The table lists 9 crystals with the Heusler structure. For each, it gives the lattice parameter a and Young's modulus. The values were calculated with LDA in Quantum ESPRESSO.

```
crystal  a (Å)  Young's modulus (GPa)
LiAl2Ru  5.924                    173
AlRu2Mo  6.018                    269
ScGaNi2  5.888                    154
TaInNi2  6.036                    172
LiCo2Ge  5.457                    283
Sc2ZnCd  6.700                    106
TaNi2Pb  6.141                    102
LiIn2Rh  6.339                    120
TiInAg2  6.466                     80
```

We saw a tendency in the table. Where the lattice parameter a was larger, the Young's modulus was mostly lower. AlRu2Mo went against this. Its lattice parameter a was larger than that of ScGaNi2 (6.018 Å against 5.888 Å). Yet its Young's modulus was higher: 269 GPa against 154 GPa.